We calculated the elastic constant C13, bulk modulus, elastic constant C11 and Young's modulus of 10 crystals of two elements with PET-OMat-S, using UPET, and collected the results in this table.

| crystal | structure | C13 (GPa) | bulk modulus (GPa) | C11 (GPa) | Young's modulus (GPa) |
|---|---|---|---|---|---|
| LaAg2 | P6/mmm | 43.17 | 49.8 | 91.9 | 37.8 |
| Sc4Te | P-42_1c | 32.41 | 56.4 | 99.0 | 78.6 |
| Y4Se3 | R-3m | 53.97 | 65.3 | 106.3 | 81.7 |
| Ga2Cu | P4/mmm | 68.67 | 72.2 | 107.6 | 50.9 |
| MgCu2 | P6/mmm | 47.65 | 80.3 | 153.8 | 85.3 |
| NiS | NiAs type | 106.81 | 129.3 | 163.1 | 50.3 |
| SrNi5 | P6/mmm | 80.79 | 114.0 | 167.2 | 143.0 |
| MnCo6 | P-3m1 | −3.29 | 89.6 | 242.6 | 222.8 |
| NiIr5 | P-6m2 | 201.92 | 310.6 | 530.5 | 316.1 |
| TaN | P6_3/mmc | 190.91 | 337.2 | 595.2 | 518.3 |

At 518.3 GPa, the Young's modulus of TaN is the highest Young's modulus here. The lowest Young's modulus is that of LaAg2, at 37.8 GPa. There is a general tendency here: the elastic constant C11 is mostly higher where the Young's modulus is higher. Y4Se3 doesn't follow this tendency: its Young's modulus is higher than that of NiS (81.7 GPa against 50.3 GPa), yet its elastic constant C11 is lower (106.3 GPa against 163.1 GPa).